Results for point defects in crystals that contain tungsten: density of states near the Fermi level, maximum atomic spin moment and change in volume per atom

This step of the workflow collects the density of states near the Fermi level, maximum atomic spin moment and change in volume per atom of 7 point defects in crystals that contain tungsten, each calculated with PBE using VASP.

```
crystal  crystal structure                      defect  DOS within 0.4 eV of the Fermi level (states/eV per atom)  max. spin moment of an atom (μB)  change in volume (%)
ZrWN2                P-6m2  Mn-doped, cell of 32 atoms                                                       0.59                              0.00                 0.996
TiCu4W               F-43m                    12.5% Ta                                                       1.11                              0.72                 0.468
TaCo6W               P-6m2                    5.56% Ni                                                       0.85                              0.50                 0.272
WMoN2                 P3m1                     16.7% V                                                       0.72                              0.41                −0.662
W                      bcc                    6.25% Co                                                       0.63                              1.40                −1.542
WSiGe                 Amm2                      25% Mn                                                       0.30                              1.03                −2.169
Ni3W4                 Fmm2                      25% Mn                                                       0.92                              2.50                −4.310
```

Looking at the change in volume per atom column, Mn-doped ZrWN2 comes out on top with 0.996 % and Ni3W4 with 25% Mn at the bottom with −4.310 %. Across most of the table, the crystals with a larger maximum atomic spin moment are the ones with a smaller change in volume per atom. WMoN2 with 16.7% V and TiCu4W with 12.5% Ta are one counterexample. The maximum atomic spin moment of TiCu4W with 12.5% Ta (0.72 μB) is larger than that of WMoN2 with 16.7% V (0.41 μB), but the change in volume per atom of TiCu4W with 12.5% Ta (0.468 %) is larger than that of WMoN2 with 16.7% V (−0.662 %).